**Computed minimum direct gap, formation energy, effective hole mass and effective electron mass, crystals that contain iodine**

For 13 crystals that contain iodine, the table gives the minimum direct gap, formation energy, effective hole mass and effective electron mass as calculated with PBEsol in GPAW.

| crystal | minimum direct gap (eV) | formation energy (eV/atom) | hole mass (mₑ) | electron mass (mₑ) |
|---|---|---|---|---|
| RbK5I6 (C2/m) | 3.868 | −1.6444 | 0.99 | 0.322 |
| CsBaI3 (Pnma) | 3.611 | −1.9157 | 1.01 | 0.945 |
| K4HI3 (P4/mmm) | 3.395 | −1.2294 | 8.29 | 0.376 |
| KTlI2 (P-3m1) | 2.762 | −1.1708 | 1.09 | 0.347 |
| Na3I2Br (P4/mmm) | 2.479 | −1.3687 | 0.69 | 0.263 |
| NaTlI2 (P4/mmm) | 2.310 | −1.0098 | 0.57 | 0.432 |
| K2LuCuI6 (Fm-3m) | 1.711 | −1.2475 | 0.58 | 0.224 |
| TlPbI2Br (P2_1/m) | 1.638 | −0.7655 | 0.34 | 0.300 |
| Cs2Pb2IBr5 (Cmmm) | 1.404 | −1.3746 | 0.14 | 0.202 |
| NaAsPI (P4mm) | 1.238 | −0.2170 | 0.89 | 0.272 |
| CsNaPb2I6 (P4/mmm) | 1.160 | −1.0093 | 0.12 | 0.160 |
| Mg2AlTlI8 (Cmmm) | 0.981 | −0.9188 | 0.46 | 0.450 |
| CsAuI3 (I4/mmm) | 0.410 | −0.9092 | 0.13 | 0.137 |

The table shows a tendency for effective hole mass and minimum direct gap to rise together. One departure is seen for NaAsPI, whose effective hole mass of 0.89 mₑ is larger than the 0.57 mₑ of NaTlI2, while its minimum direct gap of 1.238 eV is smaller than the 2.310 eV of NaTlI2. The minimum direct gap ranges from 0.410 eV for CsAuI3 to 3.868 eV for RbK5I6. A mean minimum direct gap of 2.934 eV holds for the 4 crystals that contain potassium, against 1.692 eV for the remaining ones.